This table lists the elastic constant C33, maximum zone-centre phonon frequency without LO shift and Debye temperature of 15 elemental crystals. The values were calculated with PET-OMat-S in UPET 0.3.1.

```
crystal  structure  C33 (GPa)  max. phonon at Γ, no LO shift (cm⁻¹)  elastic Debye temperature (K)
Tl             hcp       36.6                                 72.23                          51.73
Gd             hcp       62.9                                 85.09                         169.07
Hf             hcp      211.6                                 96.77                         246.87
Te          P3_221       48.7                                133.66                         141.22
Te          P3_121       48.9                                133.86                         141.45
Au        P6_3/mmc      146.5                                135.11                          95.54
Zr             hcp      157.7                                138.07                         245.43
Ir             hcp      571.3                                194.39                         322.42
Sc             hcp       89.8                                225.98                         325.22
Se          P3_121       59.7                                226.64                         126.26
Cu             hcp      245.4                                244.52                         340.85
Mg             hcp       56.5                                244.92                         387.86
Ru             hcp      604.4                                247.31                         525.41
Ni             hcp      361.3                                291.78                         442.15
Fe             hcp      398.9                                293.57                         575.86
```

The columns for maximum zone-centre phonon frequency without LO shift and Debye temperature show a trend. The Debye temperature mostly increases as the maximum zone-centre phonon frequency without LO shift increases. Comparing Se and Hf shows an exception. The maximum zone-centre phonon frequency without LO shift is higher for Se (226.64 cm⁻¹) than for Hf (96.77 cm⁻¹). The Debye temperature, however, is lower for Se (126.26 K) than for Hf (246.87 K). The highest maximum zone-centre phonon frequency without LO shift in the table belongs to Fe (293.57 cm⁻¹). The lowest maximum zone-centre phonon frequency without LO shift belongs to Tl (72.23 cm⁻¹).